Each row is one of 14 crystals that contain selenium. The columns hold volume per atom and transverse speed of sound. The values come from PBEsol calculations run in VASP 6.6.1.

| crystal | structure | volume per atom (Å³) | transverse speed of sound (km/s) |
|---|---|---|---|
| Na4SeSO8 | F222 | 13.364 | 2.7 |
| Ta2SeC | Imm2 | 14.170 | 3.4 |
| ZrSiSe | P4/nmm | 17.984 | 3.7 |
| Zn2BeSeS2 | P3m1 | 18.569 | 3.0 |
| LiAsSe2 | C2/m | 20.460 | 2.0 |
| In2Cu2SeS3 | C2 | 21.565 | 2.2 |
| Ca2MgSe3 | P-3m1 | 23.575 | 3.0 |
| MgZn3CdSe5 | Imm2 | 24.234 | 2.1 |
| ZnCd2Se3 | Imm2 | 26.141 | 1.8 |
| La4Se3S | Pm-3m | 26.571 | 2.4 |
| Zn3HgTe2Se2 | P3m1 | 26.707 | 1.8 |
| In2TeSe | P4/mmm | 27.015 | 1.9 |
| MgCdSe2 | P3m1 | 27.200 | 1.8 |
| RbLuSe2 | R-3m | 28.543 | 2.1 |

A larger volume per atom tends to go with a lower transverse speed of sound. RbLuSe2 and ZnCd2Se3 run against this tendency. The volume per atom of RbLuSe2 is larger, at 28.543 Å³ against 26.141 Å³. Yet its transverse speed of sound is higher, at 2.1 km/s against 1.8 km/s. The volume per atom ranges from 13.364 Å³ for Na4SeSO8 to 28.543 Å³ for RbLuSe2.